Calculated lattice parameter c and maximum zone-centre phonon frequency without LO shift of crystals of space group C2/m

This table collects calculated lattice parameter c and maximum zone-centre phonon frequency without LO shift for 7 crystals of space group C2/m, obtained with r2SCAN in the unnamed plane-wave code.

```
crystal    c (Å)  max. phonon at Γ, no LO shift (cm⁻¹)
Al2O3      5.620                                843.45
Cd2Ge3     6.670                                196.04
Ge         6.608                                309.54
Si         6.335                                542.11
In2O3      6.863                                647.23
Ga2O3      5.808                                761.53
Lu2ScAlO6  5.309                                738.47
```

The highest maximum zone-centre phonon frequency without LO shift in the table belongs to Al2O3 (843.45 cm⁻¹), the lowest to Cd2Ge3 (196.04 cm⁻¹). Where the maximum zone-centre phonon frequency without LO shift is higher, the lattice parameter c is usually smaller. Compare In2O3 and Ge: the maximum zone-centre phonon frequency without LO shift is 647.23 cm⁻¹ for In2O3 and 309.54 cm⁻¹ for Ge, yet the lattice parameter c of In2O3, 6.863 Å, is larger than that of Ge, 6.608 Å. Replacing one element by the next in its group lowers the maximum zone-centre phonon frequency without LO shift at each step: Al2O3 843.45 cm⁻¹, Ga2O3 761.53 cm⁻¹, In2O3 647.23 cm⁻¹. For the 4 crystals that contain oxygen, the mean maximum zone-centre phonon frequency without LO shift comes to 747.67 cm⁻¹. The remaining crystals average 349.23 cm⁻¹.